### Point defects in crystals that contain palladium, with defect formation energy and maximum shift of a host atom

The table lists defect formation energy and maximum shift of a host atom for 9 point defects in crystals that contain palladium. All values were calculated with MACE-MPA-0 in MACE.

```
crystal    crystal structure                                       defect  defect formation energy (eV)  max. shift of a host atom (Å)
PdIrGe                P4/nmm          Pd-on-Ir antisite, cell of 24 atoms                        -0.728                          0.358
PdTe               NiAs type                 Pd vacancy, cell of 31 atoms                         0.466                          0.139
Y2Pd2Pb               P4/mbm            Pd interstitial, cell of 31 atoms                         0.470                          0.630
BaPd2            cubic Laves                 Pd vacancy, cell of 23 atoms                         0.599                          0.065
Pd3Pb2S2                R-3m   Pb vacancy (8-fold site), cell of 27 atoms                         1.284                          0.034
MnPd5Si               P4/mmm  Pd vacancy (11-fold site), cell of 27 atoms                         1.577                          0.093
PdPtBiSb                P3m1                 Sb vacancy, cell of 35 atoms                         1.647                          0.274
Y2NiPdBi2                R3m   Bi vacancy (4-fold site), cell of 23 atoms                         3.269                          0.165
NiPdP                  P-62m             C interstitial, cell of 28 atoms                         3.550                          0.619
```

The C interstitial in NiPdP has the highest defect formation energy in the table, at 3.550 eV. The Pd-on-Ir antisite in PdIrGe has the lowest, at -0.728 eV. Knowing the defect formation energy of a crystal here says little about its maximum shift of a host atom. With almost equal defect formation energy, 0.466 eV for the Pd vacancy in PdTe and 0.470 eV for the Pd interstitial in Y2Pd2Pb, the two still differ clearly in maximum shift of a host atom (0.139 Å and 0.630 Å). Defect energies are for neutral defects, with atoms exchanged with the pure elements.